**Comparing crystals that contain iron by net spin moment per atom outside the frozen 4f shells and formation energy**

For 11 crystals that contain iron, the table gives the net spin moment per atom outside the frozen 4f shells and formation energy as calculated with PBE. The calculations were run in VASP.

| crystal | net moment per atom, without frozen 4f (μB) | formation energy (eV/atom) |
|---|---|---|
| Sm5Fe2Bi6 (Pbam) | 0.000 | −0.466 |
| Ho3Fe6Sn5 (Immm) | 0.000 | −0.276 |
| Dy2Fe3Pd9P7 (Pm) | 0.130 | −0.618 |
| La3PrFe5Sb8 (Amm2) | 0.515 | −0.493 |
| Sm4Fe5Ni3 (P6_3/mmc) | 0.825 | −0.117 |
| DyAlFe2 (P-3m1) | 0.903 | −0.217 |
| NdFe2Co2Ge2 (Pnnm) | 0.972 | −0.314 |
| Dy3Ga2Fe6 (Im-3m) | 0.978 | −0.205 |
| TmVMn4Fe7 (Imm2) | 1.027 | −0.022 |
| Nd4Fe16B3C (P-6m2) | 1.249 | −0.113 |
| Er2Fe17C (C2/m) | 1.855 | −0.046 |

As a general tendency, the net spin moment per atom outside the frozen 4f shells and the formation energy rise together: crystals whose net spin moment per atom outside the frozen 4f shells is larger usually have a higher formation energy. This does not hold for La3PrFe5Sb8 and Ho3Fe6Sn5. Although La3PrFe5Sb8 has the larger net spin moment per atom outside the frozen 4f shells of the two (0.515 μB against 0.000 μB), its formation energy is lower, at −0.493 eV/atom against −0.276 eV/atom. At −0.022 eV/atom, the formation energy of TmVMn4Fe7 is the highest in this set, while Dy2Fe3Pd9P7 has the lowest formation energy, −0.618 eV/atom.